# Crystals that contain silicon: longitudinal speed of sound, Young's modulus, mean nearest-neighbour distance and minimum optical phonon frequency

This table holds calculated longitudinal speed of sound, Young's modulus, mean nearest-neighbour distance and minimum optical phonon frequency for 9 crystals that contain silicon. The method was MACE-MPA-0, and the program MACE.

```
crystal      structure  longitudinal speed of sound (km/s)  Young's modulus (GPa)  mean nearest-neighbour distance (Å)  min. optical phonon at Γ (cm⁻¹)
Cd2SiGeO6           R3                                6.02                 146.25                               1.9125                           107.98
HfIr2MoSi2      Pmn2_1                                5.23                 245.87                               2.4928                            75.51
TiTaVSi6            P2                                7.97                 336.19                               2.5187                           143.35
Lu2Si2O7         Fd-3m                                6.97                 304.99                               1.8886                            33.11
Ni6SiGe2         P-62m                                5.65                 172.59                               2.3691                           100.17
Ni2Si3Ge         Pn-3m                                6.07                 116.84                               2.3960                            73.37
Pd3Pt3Si2Ge        P-6                                4.39                 125.75                               2.4973                            52.49
Zr6AlSiC4        P-6m2                                7.53                 282.54                               2.4045                            62.87
Pt6SiGe2           P-6                                3.70                  62.22                               2.4924                           −51.94
```

The longitudinal speed of sound ranges from 3.70 km/s for Pt6SiGe2 to 7.97 km/s for TiTaVSi6. As a tendency, the crystals whose longitudinal speed of sound is higher also show a higher Young's modulus.

Ni2Si3Ge and HfIr2MoSi2 do not follow the tendency. The longitudinal speed of sound is 6.07 km/s for Ni2Si3Ge and 5.23 km/s for HfIr2MoSi2, so higher for Ni2Si3Ge, while the Young's modulus of Ni2Si3Ge (116.84 GPa) is lower than that of HfIr2MoSi2 (245.87 GPa). A mean longitudinal speed of sound of 5.17 km/s is found for the 5 crystals that contain germanium, and one of 6.92 km/s for the others. In the table below, a negative phonon frequency denotes an imaginary frequency. Such a value indicates that the structure is not stable in this form.